For 12 palladium vacancies, the table gives the defect formation energy and outward shift of the neighbours as calculated with PBEsol in VASP 6.6.1.

| crystal | crystal structure | defect | defect formation energy (eV) | mean outward shift of neighbours (Å) |
|---|---|---|---|---|
| Cs2PdCl4 | P4/mmm | Pd vacancy, cell of 27 atoms | 3.70 | 0.329 |
| ZnAl4Pd | R-3m | Pd vacancy, cell of 23 atoms | 3.18 | −0.075 |
| KPd2O3 | R-3m | Pd vacancy (6-fold site), cell of 23 atoms | 2.54 | 0.147 |
| CaPd2 | cubic Laves | Pd vacancy, cell of 23 atoms | 1.89 | −0.033 |
| NiPdGe | P4/nmm | Pd vacancy, cell of 23 atoms | 1.56 | −0.016 |
| NbPd3 | I4/mmm | Pd vacancy (site 1 of 2), cell of 35 atoms | 1.43 | −0.041 |
| Pd | P6_3/mmc | Pd vacancy (site 2 of 2), cell of 35 atoms | 1.42 | −0.048 |
| PdPtSi | Amm2 | Pd vacancy (11-fold site), cell of 26 atoms | 1.30 | −0.005 |
| PdTe2 | CdI2 type | Pd vacancy, cell of 26 atoms | 0.60 | 0.163 |
| Al3Pd5 | Pbam | Pd vacancy (next to 5 Al and 7 Pd), cell of 31 atoms | 0.38 | −0.043 |
| PdO | P4_2/mmc | Pd vacancy, cell of 31 atoms | −0.17 | 0.025 |
| PdTe | NiAs type | Pd vacancy, cell of 31 atoms | −0.21 | −0.023 |

The outward shift of the neighbours ranges from −0.075 Å for the Pd vacancy in ZnAl4Pd to 0.329 Å for the Pd vacancy in Cs2PdCl4. Knowing the defect formation energy of a crystal here says little about its outward shift of the neighbours. Energies of the neutral defects are referred to the pure elements, with which the atoms are exchanged.